## A table of crystals that contain sulfur: mean nearest-neighbour distance, minimum direct gap and density

Using PBE in GPAW 26.7.0, we calculated the mean nearest-neighbour distance, minimum direct gap and density of 9 crystals that contain sulfur, and the results are collected in the table below. The figure for mean atomic mass is no product of the calculations: the formula fixes it.

| crystal | structure | mean nearest-neighbour distance (Å) | mean atomic mass (u) | minimum direct gap (eV) | density (g/cm³) |
|---|---|---|---|---|---|
| Hg2Pb2Se3S | Pm | 2.734 | 135.57 | 0.53 | 7.47 |
| HfZnTl2S4 | C2/m | 2.639 | 97.61 | 1.36 | 6.84 |
| LiTaS2 | P6_3/mmc | 2.325 | 63.00 | 0.75 | 5.53 |
| Y2SO2 | P-3m1 | 2.390 | 48.37 | 3.35 | 4.87 |
| Zn5HgS6 | P3m1 | 2.370 | 59.99 | 0.91 | 4.70 |
| LaYS3 | P3m1 | 2.793 | 64.80 | 2.25 | 4.28 |
| Li2CdSnS4 | Pmn2_1 | 2.443 | 46.66 | 1.92 | 3.31 |
| Si2SnS6 | C2 | 2.184 | 40.80 | 1.56 | 2.76 |
| ZnSO4 | F-43m | 1.556 | 26.91 | 4.27 | 2.19 |

Of all the crystals here, Hg2Pb2Se3S has the highest density, at 7.47 g/cm³, and ZnSO4 the lowest density, at 2.19 g/cm³. The density and the mean atomic mass move together for most of these crystals, a higher density generally coming with a higher mean atomic mass. The trend is not without exceptions. The density of Y2SO2 is higher than that of LaYS3, 4.87 g/cm³ compared with 4.28 g/cm³, but the mean atomic mass of Y2SO2 is lower: 48.37 u against 64.80 u. Although its atoms are heavier, LaYS3 is less dense than Y2SO2. This comes down entirely to space: each atom in LaYS3 occupies 25.15 Å³, compared with 16.51 Å³ in Y2SO2.

PBE typically predicts slightly larger volumes than experiment, and hence slightly lower densities.